The table lists the band gaps of 7 crystals of space group P1. The values were calculated with r2SCAN in the unnamed plane-wave code. The mean atomic mass was not computed in the calculations. It is derived from the formula.

| crystal | mean atomic mass (u) | band gap (eV) |
|---|---|---|
| Ag5Sn2Sb3 | 114 | 0.0 |
| LaTiO2N | 47 | 0.7 |
| SrTiO3 | 37 | 2.9 |
| Al2InN3 | 35 | 2.6 |
| HfSi7O16 | 26 | 6.3 |
| ScAl3N4 | 23 | 4.0 |
| H3F2 | 8 | 9.4 |

Most crystals with a larger band gap show a lower mean atomic mass. The tendency does not hold for SrTiO3 and Al2InN3. The band gap of SrTiO3 is larger: 2.9 eV against 2.6 eV. But its mean atomic mass is higher: 37 u against 35 u. H3F2 has the largest band gap in the table (9.4 eV). The smallest belongs to Ag5Sn2Sb3 (0.0 eV).